# Density of states near the Fermi level, maximum atomic spin moment and degree of spin polarisation near the Fermi level of crystals of space group I4_1md

Here we turn to 10 crystals of space group I4_1md, whose density of states near the Fermi level, maximum atomic spin moment and degree of spin polarisation near the Fermi level were calculated with PBE. All calculations were made in VASP, and the table below sets out the results.

```json
[
  {"crystal": "TiSiN", "DOS within 0.2 eV of the Fermi level (states/eV per atom)": 0.63, "max. spin moment of an atom (μB)": 0.4, "degree of spin polarisation (%)": 14.5},
  {"crystal": "CrFeB2", "DOS within 0.2 eV of the Fermi level (states/eV per atom)": 0.55, "max. spin moment of an atom (μB)": 1.6, "degree of spin polarisation (%)": 16.8},
  {"crystal": "FeMoB2", "DOS within 0.2 eV of the Fermi level (states/eV per atom)": 0.45, "max. spin moment of an atom (μB)": 1.7, "degree of spin polarisation (%)": 26.5},
  {"crystal": "LaFeSi", "DOS within 0.2 eV of the Fermi level (states/eV per atom)": 1.23, "max. spin moment of an atom (μB)": 1.8, "degree of spin polarisation (%)": 42.6},
  {"crystal": "MnMoB2", "DOS within 0.2 eV of the Fermi level (states/eV per atom)": 0.47, "max. spin moment of an atom (μB)": 1.9, "degree of spin polarisation (%)": 0.9},
  {"crystal": "NbMnN", "DOS within 0.2 eV of the Fermi level (states/eV per atom)": 0.69, "max. spin moment of an atom (μB)": 2.1, "degree of spin polarisation (%)": 22.2},
  {"crystal": "PrAlSn", "DOS within 0.2 eV of the Fermi level (states/eV per atom)": 2.19, "max. spin moment of an atom (μB)": 2.1, "degree of spin polarisation (%)": 82.7},
  {"crystal": "NdAlSi", "DOS within 0.2 eV of the Fermi level (states/eV per atom)": 1.34, "max. spin moment of an atom (μB)": 3.1, "degree of spin polarisation (%)": 75.5},
  {"crystal": "NdAlGe", "DOS within 0.2 eV of the Fermi level (states/eV per atom)": 1.37, "max. spin moment of an atom (μB)": 3.1, "degree of spin polarisation (%)": 76.5},
  {"crystal": "SmAlGe", "DOS within 0.2 eV of the Fermi level (states/eV per atom)": 2.74, "max. spin moment of an atom (μB)": 5.4, "degree of spin polarisation (%)": 87.3}
]
```

Crystals with a higher degree of spin polarisation near the Fermi level tend to have a higher density of states near the Fermi level as well, though the rule is not without exceptions. Compare FeMoB2 with TiSiN. The degree of spin polarisation near the Fermi level is 26.5 % for FeMoB2 and 14.5 % for TiSiN, so that of FeMoB2 is higher. Even so, the density of states near the Fermi level of FeMoB2, 0.45 states/eV per atom, is lower than that of TiSiN, 0.63 states/eV per atom.

The highest density of states near the Fermi level in the table belongs to SmAlGe (2.74 states/eV per atom), the lowest to FeMoB2 (0.45 states/eV per atom). It is useful to split the table. The 4 crystals that contain aluminium average 1.91 states/eV per atom in density of states near the Fermi level, while the others average 0.67 states/eV per atom.